Sheets that contain oxygen: electron affinity and band gap

The table lists electron affinity and band gap for 13 sheets that contain oxygen, calculated with LDA in GPAW. All structures had been relaxed with PBE+D3(BJ) before these calculations.

| crystal | form | electron affinity (eV) | band gap (eV) |
|---|---|---|---|
| Si3As2O9 | 2 layers | 1.610 | 5.0 |
| HfO2 | 2 layers | 3.873 | 4.5 |
| Na2SnH6O6 | single layer | 2.379 | 3.8 |
| As2O3 | 2 layers | 2.551 | 3.5 |
| Mg4H2O5 | 2 layers | 1.113 | 2.7 |
| Hg2SiO4 | 2 layers | 4.353 | 2.7 |
| BiClO | single layer | 4.904 | 2.5 |
| PbO | 2 layers | 2.988 | 2.0 |
| CdPb3O4 | single layer | 2.808 | 1.4 |
| WMoO4 | 2 layers | 5.758 | 0.9 |
| Ti2CO2 | 2 layers | 6.106 | 0.9 |
| NbIBrO | single layer | 4.720 | 0.7 |
| NbI2O | 2 layers | 4.670 | 0.6 |

Ti2CO2 has the largest electron affinity at 6.106 eV. Mg4H2O5 has the smallest electron affinity at 1.113 eV. A larger electron affinity generally goes with a smaller band gap here, though not in every case. One exception: the electron affinity of HfO2 is larger than that of Mg4H2O5, 3.873 eV against 1.113 eV, yet its band gap, 4.5 eV, is larger than 2.7 eV.